## Calculated net spin moment per atom and degree of spin polarisation near the Fermi level for a set of crystals that contain strontium

Here we give the net spin moment per atom and degree of spin polarisation near the Fermi level for 8 crystals that contain strontium. These are calculated values, obtained with rSCAN in VASP. The structures were not relaxed with the method used for these calculations. They come from an earlier relaxation with PBEsol. The mean atomic mass is not a calculated result. It follows directly from the chemical formula.

```
crystal     structure  net moment per atom (μB)  degree of spin polarisation (%)  mean atomic mass (u)
SrFePt           Imma                     0.918                               54                   113
RbSrFe4As4       C2/m                     0.822                                3                    70
CsSrFe4As4       C2/m                     0.796                                3                    74
Sr2FeRuO6      P4/mmm                     0.698                               26                    43
SrMn2PbO6       Fm-3m                     0.600                              100                    50
BaSrRu2O6       Fm-3m                     0.412                               55                    52
Sr2ZrRuO6      P4/mmm                     0.204                               90                    46
Sr2ZrOsO6      P4/mmm                     0.202                               74                    55
```

- There is a general trend for the net spin moment per atom to fall as the degree of spin polarisation near the Fermi level rises, although it does not hold for every crystal.
- SrFePt goes against the trend when set beside CsSrFe4As4. Its degree of spin polarisation near the Fermi level is higher, 54 % against 3 %, while its net spin moment per atom is larger, 0.918 μB against 0.796 μB.
- SrMn2PbO6 and Sr2ZrOsO6 also go against the tendency: SrMn2PbO6 has the higher degree of spin polarisation near the Fermi level (100 % against 74 %), yet its net spin moment per atom is larger than that of Sr2ZrOsO6 (0.600 μB against 0.202 μB).